### A comparison of minimum direct gaps across crystals of space group P3m1

The table below lists the minimum direct gaps of 18 crystals of space group P3m1, as calculated with rSCAN in GPAW. These calculations start from structures that had already been relaxed with PBE+D3(BJ). Of the quantities listed, only the mean atomic mass is independent of the calculations, since it is fixed by the formula.

\begin{tabular}{lrr}
\hline
crystal & mean atomic mass (u) & minimum direct gap (eV) \\
\hline
Hf2Se3S & 104.33 & 1.52 \\
W2TeS3 & 98.58 & 1.12 \\
HfSeS & 96.51 & 1.86 \\
In4TeSeS2 & 91.25 & 0.40 \\
Hf3SeS5 & 86.08 & 1.62 \\
Sn2Se3S & 84.40 & 1.22 \\
WMoSe2S2 & 83.64 & 1.52 \\
ZrAsBr & 82.02 & 1.85 \\
Hf2TiSe3S3 & 81.99 & 0.42 \\
ZrHf2Se2S4 & 81.60 & 1.49 \\
Mo2Se3S & 76.81 & 1.25 \\
SnSeS & 76.58 & 1.60 \\
WMoSeS3 & 75.82 & 1.18 \\
Zr2Se3S & 75.24 & 1.17 \\
TiSn2Se3S3 & 68.71 & 0.52 \\
Ga3InSeS3 & 62.39 & 1.53 \\
Al4TeSe2S & 53.19 & 1.83 \\
Al4SeS3 & 35.38 & 2.72 \\
\hline
\end{tabular}

In these data, knowledge of the minimum direct gap gives little indication of the mean atomic mass.